**Table of Fermi velocity, density of states near the Fermi level, mean nearest-neighbour distance and formation energy for crystals that contain lead**

The table lists 8 crystals that contain lead with their Fermi velocity, density of states near the Fermi level, mean nearest-neighbour distance and formation energy. We calculate all values with PBEsol in GPAW 26.7.0.

```
crystal	structure	mean Fermi velocity (×10⁵ m/s)	DOS within 0.2 eV of the Fermi level (states/eV per atom)	mean nearest-neighbour distance (Å)	formation energy (eV/atom)
BaPb	Cmcm	3.798	0.43	3.3674	-0.6365
MgPbBi2	P4/mmm	9.444	0.50	3.2664	-0.0508
GePb	NiAs type	10.452	0.52	2.9707	0.2727
LiRuPb2	Heusler	5.059	0.51	2.8980	0.1016
Re2Pb	I4/mmm	4.512	0.69	2.7052	0.6058
Ni2AuPb	Heusler	5.784	0.61	2.6911	0.1032
SiSnPbC	P3m1	7.876	0.31	2.2257	0.6275
PbC	R-3m	7.650	0.34	1.8911	0.9955
```

Crystals with a larger mean nearest-neighbour distance mostly have a lower formation energy. An exception is GePb against LiRuPb2: GePb has the larger mean nearest-neighbour distance of the two (2.9707 Å against 2.8980 Å), yet its formation energy of 0.2727 eV/atom is higher than that of LiRuPb2 (0.1016 eV/atom). The mean nearest-neighbour distance ranges from 1.8911 Å for PbC to 3.3674 Å for BaPb.